Table of band gaps for crystals of space group Cc that contain nitrogen

For 10 crystals of space group Cc that contain nitrogen, the band gaps were calculated with PBEsol, using VASP, and are collected in the table. The mean atomic mass is derived from the chemical formula rather than from the calculations.

| crystal | band gap (eV) | mean atomic mass (u) |
|---|---|---|
| PNO | 5.0 | 20 |
| AlB2N3 | 3.2 | 15 |
| Si3Ge2SnN8 | 2.7 | 33 |
| SiGe5N8 | 2.7 | 36 |
| AsNO | 2.3 | 35 |
| HfSiGeN4 | 1.4 | 48 |
| Ti2SiN4 | 1.3 | 26 |
| SbNO | 1.2 | 51 |
| Ga3Sb2N | 0.0 | 78 |
| WMoN2 | 0.0 | 77 |

The band gap decreases steadily down the group in the series PNO 5.0 eV, AsNO 2.3 eV, SbNO 1.2 eV, in which only one element is varied. Where the mean atomic mass is higher, the band gap is usually smaller. One exception is given by SiGe5N8 and Ti2SiN4, with values of mean atomic mass of 36 u and 26 u and values of band gap of 2.7 eV and 1.3 eV. Here the crystal with the higher mean atomic mass, SiGe5N8, has the larger band gap.